Films with (11-20) faces: maximum atomic spin moment, density of states near the Fermi level and surface energy

These are calculated values, not measured ones: maximum atomic spin moment, density of states near the Fermi level and surface energy for 7 films with (11-20) faces, computed with PBEsol using SIESTA 5.4.2.

| crystal | crystal structure | film | max. spin moment of an atom (μB) | DOS within 0.2 eV of the Fermi level (states/eV per atom) | surface energy (J/m²) |
|---|---|---|---|---|---|
| CoAg(11-20) | R-3m | 9.3 Å | 1.888 | 1.1 | 1.616 |
| MnFeNiPt(11-20) | R3m | 8.0 Å | 4.114 | 1.1 | 2.595 |
| MnCoSn(11-20) | P6_3/mmc | 8.6 Å | 3.524 | 0.8 | 1.502 |
| TiAlO3(11-20) | R3c | 9.9 Å | 1.060 | 0.4 | 1.718 |
| Ni(11-20) | hcp | 3.7 Å | 0.823 | 1.7 | 3.166 |
| NiCu(11-20) | R-3m | 7.4 Å | 0.569 | 1.0 | 2.738 |
| CoCu2Ru(11-20) | P3m1 | 7.7 Å | 1.730 | 1.0 | 2.726 |

MnCoSn(11-20) sits at the low end with a surface energy of 1.502 J/m², and Ni(11-20) at the high end with 3.166 J/m². There is a tendency for the maximum atomic spin moment to be smaller where the surface energy is higher. Compare MnFeNiPt(11-20) with CoAg(11-20): at 2.595 J/m² against 1.616 J/m², the surface energy of MnFeNiPt(11-20) is higher, while its maximum atomic spin moment of 4.114 μB is larger than the 1.888 μB of CoAg(11-20). Of these crystals, 3 contain nickel. Their mean surface energy is 2.833 J/m², while the others have a mean of 1.891 J/m².